**Calculated shear modulus and lattice thermal conductivity at 300 K for crystals of two elements**

Calculated here with r2SCAN in the unnamed plane-wave code: shear modulus and lattice thermal conductivity at 300 K of 8 crystals of two elements, one row per crystal.

| crystal | shear modulus (GPa) | lattice thermal conductivity at 300 K (W/(m K)) |
|---|---|---|
| CdS (wurtzite) | 17 | 14.7 |
| Si3N4 (P6_3/m) | 131 | 196.7 |
| Nb2O5 (Pmmn) | 56 | 9.7 |
| Si5Sn (P3m1) | 57 | 49.3 |
| InSb (zinc blende) | 22 | 16.1 |
| Ga2Ru (Fddd) | 100 | 7.8 |
| Ga2O3 (R-3c) | 104 | 15.1 |
| HfO2 (P2_1/c) | 103 | 12.5 |

No clear relation between shear modulus and lattice thermal conductivity at 300 K shows up in this table.